Here the mean nearest-neighbour distance, ionisation energy and electron affinity of 8 single layers are shown. Each value was calculated in GPAW, with LDA as the method.

\begin{tabular}{lrrr}
\hline
crystal & mean nearest-neighbour distance (Å) & ionisation energy (eV) & electron affinity (eV) \\
\hline
CdMoTeO6 & 1.842 & 8.120 & 4.9 \\
TiO2 & 1.947 & 8.642 & 5.8 \\
WMo3Se2S6 & 2.394 & 5.933 & 4.1 \\
Zr2PtSnS8 & 2.438 & 6.438 & 5.6 \\
Mg3ICl5 & 2.509 & 7.313 & 2.4 \\
ZrSnS4 & 2.526 & 6.632 & 6.5 \\
HgPbSe2 & 2.667 & 5.838 & 5.5 \\
WMo3Te8 & 2.682 & 5.110 & 3.9 \\
\hline
\end{tabular}

The largest mean nearest-neighbour distance in the table is found for WMo3Te8 (2.682 Å), and the smallest mean nearest-neighbour distance for CdMoTeO6 (1.842 Å). As a rule, crystals with a larger mean nearest-neighbour distance are seen to have a lower ionisation energy, although there are exceptions. Not all crystals follow the trend, as Mg3ICl5 and WMo3Se2S6 show. The mean nearest-neighbour distance is larger for Mg3ICl5 (2.509 Å versus 2.394 Å), but the ionisation energy of Mg3ICl5, 7.313 eV, is higher than that of WMo3Se2S6, 5.933 eV.